### Crystals that contain lanthanum: calculated elastic constant C44, elastic constant C33, Debye temperature and elastic constant C11

This table reports calculated elastic constant C44, elastic constant C33, Debye temperature and elastic constant C11 for 10 crystals that contain lanthanum. The calculations used MACE-MPA-0 in MACE.

```json
[
  {"crystal": "LaAl2GaO6", "structure": "R3", "C44 (GPa)": 62.32, "C33 (GPa)": 312.9, "elastic Debye temperature (K)": 572.6, "C11 (GPa)": 326.1},
  {"crystal": "LaY2N3", "structure": "P-3m1", "C44 (GPa)": 88.76, "C33 (GPa)": 289.7, "elastic Debye temperature (K)": 507.6, "C11 (GPa)": 264.1},
  {"crystal": "CaLaAlO4", "structure": "I4mm", "C44 (GPa)": 100.41, "C33 (GPa)": 236.6, "elastic Debye temperature (K)": 589.5, "C11 (GPa)": 260.1},
  {"crystal": "LaSc2AlO6", "structure": "R3", "C44 (GPa)": 53.35, "C33 (GPa)": 208.0, "elastic Debye temperature (K)": 518.0, "C11 (GPa)": 268.9},
  {"crystal": "La2AlBiO6", "structure": "R-3", "C44 (GPa)": 27.94, "C33 (GPa)": 194.2, "elastic Debye temperature (K)": 313.4, "C11 (GPa)": 233.7},
  {"crystal": "LaYH2O2", "structure": "P4/nmm", "C44 (GPa)": 55.36, "C33 (GPa)": 191.5, "elastic Debye temperature (K)": 461.6, "C11 (GPa)": 182.1},
  {"crystal": "Ba2LaNbCu2O8", "structure": "P4/mmm", "C44 (GPa)": 42.39, "C33 (GPa)": 136.3, "elastic Debye temperature (K)": 417.9, "C11 (GPa)": 269.6},
  {"crystal": "KLaHfO4", "structure": "P4/nmm", "C44 (GPa)": 29.92, "C33 (GPa)": 114.6, "elastic Debye temperature (K)": 330.4, "C11 (GPa)": 154.0},
  {"crystal": "CaLa2CdAg4", "structure": "P4/mmm", "C44 (GPa)": 12.10, "C33 (GPa)": 67.7, "elastic Debye temperature (K)": 162.4, "C11 (GPa)": 70.5},
  {"crystal": "La2InCu", "structure": "P4/mmm", "C44 (GPa)": 26.48, "C33 (GPa)": 53.4, "elastic Debye temperature (K)": 181.7, "C11 (GPa)": 65.4}
]
```

The data show a tendency for the elastic constant C44 to be higher in crystals whose Debye temperature is higher. The tendency does not hold for LaAl2GaO6 relative to LaY2N3: with 572.6 K against 507.6 K, LaAl2GaO6 has the higher Debye temperature, but its elastic constant C44 of 62.32 GPa is lower than that of LaY2N3, 88.76 GPa. The mean Debye temperature is 457.6 K among the 7 crystals that contain oxygen and 283.9 K among the remainder.